**Minimum direct gaps computed for a set of crystals that contain sulfur**

For this entry we calculated the minimum direct gaps of 12 crystals that contain sulfur, using PBE as implemented in GPAW. The atomic positions and cell shapes used here were obtained earlier with PBEsol. Unlike the other columns, the mean atomic mass is simply worked out from the formula.

| crystal | structure | mean atomic mass (u) | minimum direct gap (eV) |
|---|---|---|---|
| Al2Ga2Bi2S9 | Pbam | 59.99 | 1.28 |
| Zr2HfSnS8 | I-4 | 61.34 | 1.07 |
| Zn3HgS4 | P3m1 | 65.62 | 0.97 |
| Ga2S3 | Cc | 47.13 | 1.82 |
| LiZnPS4 | I-4 | 33.08 | 3.04 |
| AlGaIn2S6 | P1 | 51.87 | 1.47 |
| Zn3Cd3Te5S | Cm | 100.29 | 0.70 |
| Ta2S5 | Pmmn | 74.60 | 1.13 |
| ZnBe2Cd3S6 | P1 | 51.08 | 2.04 |
| Rb2S3 | Cmc2_1 | 53.42 | 1.49 |
| ZrTiS4 | P2_1/m | 44.56 | 0.49 |
| Na5AlSe2S2 | P2_1 | 36.40 | 2.51 |

If you sort by mean atomic mass, you will see the minimum direct gap fall as the mean atomic mass rises for most of the crystals, though not for every one. Take Al2Ga2Bi2S9 (mean atomic mass 59.99 u, minimum direct gap 1.28 eV) and ZrTiS4 (mean atomic mass 44.56 u, minimum direct gap 0.49 eV). The first has the higher mean atomic mass, but its minimum direct gap is larger, which goes against the trend. Of all the entries, LiZnPS4 has the largest minimum direct gap, at 3.04 eV, and ZrTiS4 has the smallest, at 0.49 eV. Calculations of this kind do not tell us whether all of these crystals can be made, and some of them exist only on paper.